Maximum atomic spin moment and maximum gap near the Fermi level in a set of point defects in crystals that contain tungsten

For this part of the report we calculated the maximum atomic spin moment and maximum gap near the Fermi level of 8 point defects in crystals that contain tungsten using r2SCAN in VASP 6.6.1, and the results are collected in the table. For the crystal structures we relied on a previous relaxation done with PBEsol.

```
crystal,crystal structure,defect,max. spin moment of an atom (μB),max. gap near the Fermi level (eV)
WTe2,–,"W-on-Te antisite, sheet, cell of 36 atoms",1.133,0.7
Li2WSnO6,R3,"W vacancy, cell of 39 atoms",0.745,1.4
WMoTe2S2,–,"25% V, sheet",0.696,0.7
WMoO6,Cmm2,4.17% N,0.517,0.6
Zr2WMoO10,Cm,10% N,0.490,0.9
TiWO5,Cc,"Ta-doped, cell of 28 atoms",0.264,2.2
ZnWO4,F-43m,25% V,0.227,4.2
Ba2CaWO6,I4/m,"K-doped, cell of 30 atoms",0.092,3.2
```

Of all the crystals in the table, the W-on-Te antisite in WTe2 has the largest maximum atomic spin moment (1.133 μB) and K-doped Ba2CaWO6 the smallest (0.092 μB). Most of the time, the crystals whose maximum atomic spin moment is larger are the ones whose maximum gap near the Fermi level is smaller. One case that goes against this is the W vacancy in Li2WSnO6 compared with WMoO6 with 4.17% N. With a maximum atomic spin moment of 0.745 μB against 0.517 μB, the W vacancy in Li2WSnO6 has the larger maximum atomic spin moment, but its maximum gap near the Fermi level of 1.4 eV is larger than the 0.6 eV of WMoO6 with 4.17% N.